### Survey of lattice parameter c, volume per atom and formation energy across crystals of the NiAs type that contain tellurium

For 12 crystals of the NiAs type that contain tellurium, the lattice parameter c, volume per atom and formation energy were calculated with PET-OMAD-S using UPET, and the results are collected in the table below.

\begin{tabular}{lrrr}
\hline
crystal & c (Å) & volume per atom (Å³) & formation energy (eV/atom) \\
\hline
YTe & 7.73 & 28.25 & -1.39 \\
ScTe & 6.95 & 24.54 & -1.24 \\
ZnTe & 6.41 & 22.95 & -0.14 \\
ZrTe & 7.84 & 23.26 & -0.92 \\
PdTe & 5.60 & 21.14 & -0.35 \\
GeTe & 7.12 & 26.16 & -0.03 \\
LuTe & 7.91 & 26.52 & -1.12 \\
TiTe & 7.22 & 20.48 & -0.69 \\
SbTe & 8.56 & 29.15 & 0.07 \\
PbTe & 7.79 & 33.98 & -0.34 \\
AsTe & 7.62 & 24.75 & 0.17 \\
BeTe & 5.93 & 18.73 & 0.06 \\
\hline
\end{tabular}

The largest lattice parameter c in the table belongs to SbTe (8.56 Å). The smallest lattice parameter c belongs to PdTe (5.60 Å). The lattice parameter c and the volume per atom broadly rise together: entries whose lattice parameter c is larger mostly have a volume per atom that is larger too. ZrTe and GeTe illustrate an exception: the lattice parameter c of ZrTe (7.84 Å) is larger than that of GeTe (7.12 Å), but the volume per atom of ZrTe (23.26 Å³) is smaller than that of GeTe (26.16 Å³). ZrTe and PbTe are practically level in lattice parameter c, with 7.84 Å and 7.79 Å, yet their volume per atom differs clearly, being 23.26 Å³ for the former and 33.98 Å³ for the latter.